The mean nearest-neighbour distance and maximum atomic spin moment given below for 7 crystals of two elements come from calculations with rSCAN in VASP. The mean atomic mass is not a result of the calculations but follows directly from the formula.

```
crystal,structure,mean nearest-neighbour distance (Å),mean atomic mass (u),max. spin moment of an atom (μB)
FeNi,P4/mmm,2.5024,57,2.9
FeCo3,Cu3Au type,2.4954,58,2.9
FeSn,P6/mmm,2.6699,87,2.5
CoPd3,Cu3Au type,2.7097,95,2.2
FeW,CsCl type,2.5963,120,2.2
YNi5,P6/mmm,2.4658,64,0.4
AlCo,CsCl type,2.4408,43,0.1
```

The largest mean nearest-neighbour distance in the table belongs to CoPd3, at 2.7097 Å, while AlCo has the smallest, at 2.4408 Å. There is a general tendency for the mean atomic mass to be higher where the mean nearest-neighbour distance is larger. A counterexample is FeNi, whose mean nearest-neighbour distance (2.5024 Å) is larger than that of YNi5 (2.4658 Å) but whose mean atomic mass (57 u) is lower than the value for YNi5 (64 u).